**Shear modulus, volume per atom, band gap and longitudinal speed of sound in a set of crystals that contain arsenic**

The values in the following table are shear modulus, volume per atom, band gap and longitudinal speed of sound for 12 crystals that contain arsenic, all computed with PBEsol in the unnamed code. Some of these crystals exist only on paper, and calculations of this kind cannot show whether all of them can be made.

| crystal | shear modulus (GPa) | volume per atom (Å³) | band gap (eV) | longitudinal speed of sound (km/s) |
|---|---|---|---|---|
| AlIn3BiAs3 (Amm2) | 21.30 | 28.976 | 0.00 | 3.71 |
| Cd2AsP3 (C2) | 26.04 | 22.316 | 0.62 | 4.20 |
| AlGa3As2P2 (Pm) | 46.36 | 21.416 | 1.17 | 5.67 |
| Nb3AsP2 (C2) | 110.33 | 16.078 | 0.00 | 6.90 |
| MgZnGe2As4 (I-4) | 30.74 | 23.488 | 0.31 | 4.67 |
| Th4As3PTe4 (I-42m) | 40.35 | 26.156 | 0.00 | 3.94 |
| AsNO (I2_12_12_1) | 26.32 | 14.949 | 2.18 | 4.39 |
| ZnSnAsP (Cc) | 36.57 | 23.593 | 0.33 | 4.76 |
| GaNi5As (P4/mmm) | 85.49 | 11.790 | 0.00 | 5.92 |
| Ga2InSbAs2 (P3m1) | 29.79 | 26.491 | 0.00 | 4.16 |
| B3Sb2As (P3m1) | 97.30 | 16.363 | 0.30 | 6.41 |
| NiPtAs4 (P2_1/c) | 78.36 | 16.703 | 0.00 | 5.18 |

The highest longitudinal speed of sound in the table belongs to Nb3AsP2 (6.90 km/s), the lowest to AlIn3BiAs3 (3.71 km/s). Crystals with a higher shear modulus tend to have a higher longitudinal speed of sound as well, though not in every case. For Th4As3PTe4 and AsNO the order is different: Th4As3PTe4 has the higher shear modulus (40.35 GPa versus 26.32 GPa), while its longitudinal speed of sound (3.94 km/s) is lower than that of AsNO (4.39 km/s).